### Crystals of four elements: calculated mean nearest-neighbour distance and formation energy

For 18 crystals of four elements I calculated the mean nearest-neighbour distance and formation energy with PBE+D3(BJ) in VASP 6.6.1. The results are in the table that follows.

| crystal | structure | mean nearest-neighbour distance (Å) | formation energy (eV/atom) |
|---|---|---|---|
| InB7P2N6 | Cm | 1.563 | -0.330 |
| AlCuNCl | R3m | 2.012 | -0.025 |
| InBSbN | P-6m2 | 2.112 | 0.678 |
| ScInCS | P3m1 | 2.215 | -0.357 |
| LaVBr2N2 | Pmm2 | 2.294 | -1.111 |
| GaInBAs3 | P6_3mc | 2.378 | 0.245 |
| TaReMo2S8 | Imm2 | 2.400 | -1.007 |
| NbMo3Se4S4 | P3m1 | 2.460 | -0.866 |
| ZrHfTi2S8 | P3m1 | 2.482 | -1.517 |
| GaAuTeSe | R3m | 2.536 | -0.078 |
| Hf3Ta2Se4S6 | P3m1 | 2.541 | -1.294 |
| TaW2MoSe8 | Pmm2 | 2.542 | -0.641 |
| W4As3Te2Br3 | Pm | 2.603 | 0.031 |
| W3SnTe3Se5 | Pm | 2.608 | -0.163 |
| ZrTiTeSe3 | Pm | 2.618 | -1.098 |
| Na2Ga2Se3S | P3m1 | 2.650 | -0.119 |
| AlPd3Bi2Br2 | I-4m2 | 2.766 | -0.461 |
| NbBi2SbCl2 | P3m1 | 2.869 | -0.309 |

Within this table, the mean nearest-neighbour distance does not follow the formation energy in either direction. Mean formation energy: 0.198 eV/atom for the 3 crystals that contain boron, -0.601 eV/atom for the others.